This table covers 8 crystals that contain aluminium. It shows birefringence and electronic permittivity. These were computed with PBE, using Quantum ESPRESSO. Before these calculations, the structures had been relaxed with PBEsol.

```
crystal	birefringence, extraordinary less ordinary index	electronic relative permittivity
GaAl3N4 (P-43m)	0.0000	4.86
RbKAlAgF6 (F-43m)	0.0000	2.27
GaAlN2 (P3m1)	0.0376	5.08
AlAsO4 (I-4)	0.0128	2.42
K2NaAlF6 (Fm-3m)	0.0000	2.00
LaAlO3 (I4/mcm)	0.0322	4.71
Al2InN3 (P-3m1)	0.0989	6.56
LaAlO3 (R-3c)	-0.0185	4.70
```

Al2InN3 has the highest birefringence, at 0.0989. LaAlO3 (R-3c) has the lowest, at -0.0185. Crystals with a higher electronic permittivity mostly have a higher birefringence as well. GaAl3N4 and AlAsO4 are one exception. The electronic permittivity of GaAl3N4 is higher (4.86 against 2.42). But its birefringence is lower (0.0000 against 0.0128). Split the table in two. The 3 crystals that contain nitrogen have a mean birefringence of 0.0455. The rest have a mean of 0.0053. The electronic permittivity of LaAlO3 (I4/mcm) is 4.71. For LaAlO3 (R-3c), it is 4.70, nearly the same. But the birefringence values are 0.0322 and -0.0185.